Crystals of space group Cmcm: net spin moment per atom and volume per atom

For this report I calculated the net spin moment per atom and volume per atom of 15 crystals of space group Cmcm, using PBEsol in VASP 6.6.1, and the results are gathered in the table below.

```
crystal   net moment per atom (μB)  volume per atom (Å³)
BaCoSeO                      0.722                19.711
BaCoSO                       0.707                18.315
MnSe                         0.000                18.124
SrCoSeO                      0.651                17.506
FeSb                         0.000                16.807
FeHSe2                       0.150                15.943
CrNO4                        0.167                14.430
FePd6Pt                      0.643                14.331
FeCo6Pt                      1.584                11.166
CrNiO4                       0.331                11.076
Fe2CoCu                      1.660                11.042
NaNiF3                       0.400                11.001
Ca3Mn2O7                     0.500                10.957
CaRhO3                       0.191                10.951
Fe4O5                        1.555                 9.285
```

The volume per atom and the net spin moment per atom do not appear to be related in any obvious way here.

It should be remembered that these calculations cannot tell us whether every one of these crystals can be made. Some are known only on paper.